Calculated band gaps for crystals of space group R3m

The band gaps given here for 6 crystals of space group R3m were obtained by calculation, using optB88-vdW as implemented in VASP 6.6.1. The geometries were not relaxed with the method used for the values here, but with rev-vdW-DF2. The mean atomic mass depends only on the formula and is listed for reference, not as a calculated result.

| crystal | mean atomic mass (u) | band gap (eV) |
|---|---|---|
| GeBiSbS4 | 75.94 | 0.57 |
| GeBiSbSe4 | 102.75 | 0.22 |
| GeSb2Te4 | 118.08 | 0.25 |
| Ge2BiSbTe5 | 123.78 | 0.21 |
| GeBiSbTe4 | 130.54 | 0.35 |
| SnBiSbTe4 | 137.12 | 0.26 |

Of all crystals in the table, GeBiSbS4 has the largest band gap (0.57 eV) and Ge2BiSbTe5 the smallest (0.21 eV). In this table, the band gap and the mean atomic mass show no clear relation to each other. Consider GeBiSbS4 0.57 eV, GeBiSbSe4 0.22 eV, GeBiSbTe4 0.35 eV. Here a single element moves down its group, yet the band gap follows no single direction.